Calculated gap between filled and empty levels and maximum atomic spin moment of point defects in crystals that contain aluminium

Below are gap between filled and empty levels and maximum atomic spin moment of 6 point defects in crystals that contain aluminium, all computed with revPBE+D3(BJ) in CP2K. The structures used here were relaxed with PBE in advance.

```
crystal,crystal structure,defect,gap between filled and empty levels (eV),max. spin moment of an atom (μB)
Al6SbAs5,P3m1,"Al vacancy (site 4 of 6), cell of 35 atoms",0.000,0.15
Al2In3P5,R3m,"P vacancy (site 3 of 5), cell of 29 atoms",0.000,0.29
AlGa2N3,I-4m2,"N vacancy (next to 4 Ga), cell of 29 atoms",0.028,0.17
Al5GaN6,R3,"Al vacancy (site 1 of 3), cell of 47 atoms",0.693,0.70
Al3InN4,P-43m,"N interstitial, cell of 33 atoms",0.850,0.44
Mg3AlGaO6,R3m,"N-doped, cell of 44 atoms",1.155,0.85
```

Crystals with a larger gap between filled and empty levels mostly have a larger maximum atomic spin moment as well. The N vacancy in AlGa2N3 and the P vacancy in Al2In3P5 break the pattern. The gap between filled and empty levels of the N vacancy in AlGa2N3 is larger (0.028 eV against 0.000 eV), but its maximum atomic spin moment is smaller (0.17 μB against 0.29 μB).